The table holds calculated band gap and density for 8 crystals that contain cadmium. All runs used r2SCAN in the unnamed code.

```
crystal            band gap (eV)  density (g/cm³)
CdSiN2 (P-6m2)               0.0            5.496
Cd2SeS (P4/nmm)              0.2            6.437
MgCd2SeS2 (Imm2)             2.1            4.245
CdCuAgSnSe4 (I-4)            0.0            5.692
CdCN2 (R-3m)                 2.8            4.790
CdCo2Si (P4/mmm)             0.0            8.689
MgZnCd2Te4 (Pm)              1.6            5.166
ZnCd2Pt (Pmm2)               0.0           11.661
```

As a rule, the density is lower where the band gap is larger, with some exceptions. Compare Cd2SeS with CdSiN2: Cd2SeS has the larger band gap (0.2 eV versus 0.0 eV), but a density (6.437 g/cm³) that is higher than that of CdSiN2 (5.496 g/cm³).